Table of refractive index, birefringence and band gap for crystals that contain aluminium

The table lists the refractive index, birefringence and band gap of 6 crystals that contain aluminium. All values were calculated with AM05 in VASP. The crystal structures had been relaxed with r2SCAN before these calculations. Band gaps calculated with AM05 are usually smaller than measured ones.

```
crystal    structure  long-wavelength refractive index  birefringence, extraordinary less ordinary index  band gap (eV)
BeAl2SiN4      I-42m                             2.143                                            −0.001            3.3
La2YAl3O9      P-3m1                             2.186                                            −0.003            3.2
ScAlO3           R3c                             2.056                                            −0.063            4.7
AlBiO3           R3c                             2.439                                            −0.079            2.9
ScAlSb2O6        R3m                             2.207                                            −0.111            3.3
AlSbO3           R3m                             2.244                                            −0.131            3.1
```

Where the refractive index was higher, the band gap was mostly smaller. An example that did not follow was ScAlSb2O6 against La2YAl3O9. The refractive index was 2.207 for ScAlSb2O6 and 2.186 for La2YAl3O9, yet the band gap of ScAlSb2O6 (3.3 eV) was larger than that of La2YAl3O9 (3.2 eV). At the two ends of the range of refractive index stood AlBiO3 with 2.439 and ScAlO3 with 2.056.